Table of substitution energy and distance to the site's neighbours for selenium-doped crystals

The table lists the substitution energy and distance to the site's neighbours of 8 selenium-doped crystals, calculated with PBE in CP2K.

```
crystal    crystal structure                                                                defect  substitution energy (eV)  mean distance to neighbours (Å)
ScAl2P3                P-6m2                                            Se-doped, cell of 24 atoms                    −0.588                           2.6617
Zr2Ge2PCl               P4mm                                            Se-doped, cell of 24 atoms                    −0.539                           2.8566
ZrGeTe                P4/nmm                                            Se-doped, cell of 24 atoms                    −0.493                           3.2495
Pb3TeS2                P-3m1                                            Se-doped, cell of 24 atoms                    −0.222                           3.1579
PbTe               rock salt                                            Se-doped, cell of 32 atoms                    −0.170                           3.1899
Pb2TeS                  R-3m  Se-doped, −1.5% biaxial strain in the (0001) plane, cell of 28 atoms                     0.012                           3.0994
RuAs2                   Pnnm                                            Se-doped, cell of 24 atoms                     0.241                           2.5204
ZrSO                  P4/nmm                                            Se-doped, cell of 24 atoms                     0.625                           2.9520
```

Within this set, the distance to the site's neighbours gives no useful indication of the substitution energy. The substitution energy is highest for Se-doped ZrSO and lowest for Se-doped ScAl2P3, at 0.625 eV and −0.588 eV respectively. All defects are taken as neutral, and their energies are for atoms exchanged with the pure elements.